**Crystals that contain tin and their volume per atom and density**

Below are 8 crystals that contain tin. We calculated their volume per atom and density with PBEsol+SOC, using the unnamed plane-wave code. The mean atomic mass does not come from the calculations. You can get it from the formula alone.

\begin{tabular}{lrrrr}
\hline
crystal & structure & mean atomic mass (u) & volume per atom (Å³) & density (g/cm³) \\
\hline
BaSn3 & Cu3Au type & 123.37 & 29.06 & 7.049 \\
SnTe & rock salt & 123.16 & 31.09 & 6.577 \\
YSn3 & Cu3Au type & 111.26 & 25.09 & 7.365 \\
SrSn3 & Cu3Au type & 110.94 & 27.30 & 6.748 \\
CaSn3 & Cu3Au type & 99.05 & 25.76 & 6.385 \\
GeSn & I-4m2 & 95.67 & 22.60 & 7.030 \\
GeSnSe2 & R-3m & 87.32 & 23.82 & 6.088 \\
KLaSn2O6 & P4/mmm & 51.14 & 13.36 & 6.356 \\
\hline
\end{tabular}

Crystals with a higher mean atomic mass tend to have a higher density as well. Take SnTe and GeSn. The mean atomic mass of SnTe is higher (123.16 u vs. 95.67 u), but its density is lower (6.577 g/cm³ vs. 7.030 g/cm³). This goes against the trend. SnTe is less dense than GeSn because its atoms take up more room (31.09 Å³ against 22.60 Å³). This outweighs their higher mass. Density is mean atomic mass divided by volume per atom. Down one group, with all else fixed: CaSn3 6.385 g/cm³, SrSn3 6.748 g/cm³, BaSn3 7.049 g/cm³. The density increases at each step.